### Maximum atomic spin moment, density of states near the Fermi level and degree of spin polarisation near the Fermi level of crystals that contain oxygen

Quantum ESPRESSO 7.5 calculations with AM05 gave the maximum atomic spin moment, density of states near the Fermi level and degree of spin polarisation near the Fermi level of the 7 crystals that contain oxygen in the table. All crystal structures had been relaxed with r2SCAN before these calculations. The mean atomic mass is not a calculated result but follows from the formula.

| crystal | mean atomic mass (u) | max. spin moment of an atom (μB) | DOS within 0.2 eV of the Fermi level (states/eV per atom) | degree of spin polarisation (%) |
|---|---|---|---|---|
| La2NiSnO6 (P4/mmm) | 55.1 | 0.394 | 0.168 | 7.47 |
| Sr2FeSnO6 (Fm-3m) | 44.6 | 3.004 | 0.256 | 9.89 |
| In2CuSnO6 (P-6m2) | 50.8 | 0.570 | 0.241 | 55.85 |
| Sr2HfRuO6 (I4/m) | 55.1 | 1.057 | 0.290 | 90.89 |
| Sr2RuSnO6 (I4/m) | 49.1 | 1.032 | 0.436 | 98.24 |
| Sr2ZrFeO6 (Fm-3m) | 41.8 | 1.595 | 0.366 | 99.98 |
| Sr2HfFeO6 (Fm-3m) | 50.6 | 1.583 | 0.375 | 99.99 |

In this table, a higher density of states near the Fermi level usually comes with a higher degree of spin polarisation near the Fermi level. The tendency fails for Sr2FeSnO6 compared with In2CuSnO6. Its density of states near the Fermi level is higher (0.256 states/eV per atom against 0.241 states/eV per atom), but its degree of spin polarisation near the Fermi level is lower (9.89 % against 55.85 %). Averaged over the 4 crystals that contain tin, the degree of spin polarisation near the Fermi level is 42.86 %, against 96.95 % for the rest.